# Computed values of Debye temperature and elastic constant C44 for crystals that contain strontium

The table lists the Debye temperature and elastic constant C44 of 15 crystals that contain strontium, calculated with MACE-MPA-0 in MACE. Unlike the other columns, the mean atomic mass is taken from the formula, not from the calculations.

| crystal | structure | mean atomic mass (u) | elastic Debye temperature (K) | C44 (GPa) |
|---|---|---|---|---|
| Sr2CrMoO8 | I-4m2 | 37.6 | 290 | 18 |
| Sr2TiOsS6 | I4/m | 60.6 | 289 | 19 |
| SrCrO4 | I4_1/amd | 33.9 | 277 | 20 |
| SrMgTe2 | R-3m | 91.8 | 215 | 24 |
| Sr2TiRuS6 | I4/m | 51.7 | 329 | 25 |
| BaSrCuTeO2 | P4/mmm | 74.7 | 282 | 26 |
| SrCaRh3O8 | R3m | 43.4 | 351 | 31 |
| BaSrPb2O6 | Fm-3m | 73.5 | 353 | 44 |
| SrTaO3 | cubic perovskite | 63.3 | 424 | 48 |
| SrHfSi3O9 | P-6c2 | 35.3 | 486 | 53 |
| SrRuO3 | cubic perovskite | 47.3 | 440 | 64 |
| SrSn2PbO6 | Fm-3m | 62.8 | 446 | 73 |
| SrSn2PbO6 | P4/mmm | 62.8 | 454 | 76 |
| Ba2SrSn3O9 | P-3m1 | 57.5 | 481 | 84 |
| BaSrHfGeO6 | F-43m | 57.2 | 517 | 107 |

Of the crystals in the table, BaSrHfGeO6 has the highest Debye temperature, 517 K, and SrMgTe2 the lowest Debye temperature, 215 K. In most cases, where the elastic constant C44 is higher, the Debye temperature is higher too. SrMgTe2 and Sr2CrMoO8 depart from this pattern. The elastic constant C44 is higher for SrMgTe2 (24 GPa) than for Sr2CrMoO8 (18 GPa), yet the Debye temperature of SrMgTe2, at 215 K, is lower than the 290 K found for Sr2CrMoO8. Among the crystals, 12 contain oxygen. Their Debye temperatures average 400 K, those of the others 278 K. Whether every one of these crystals can actually be made is not settled by such calculations. Some are known only on paper.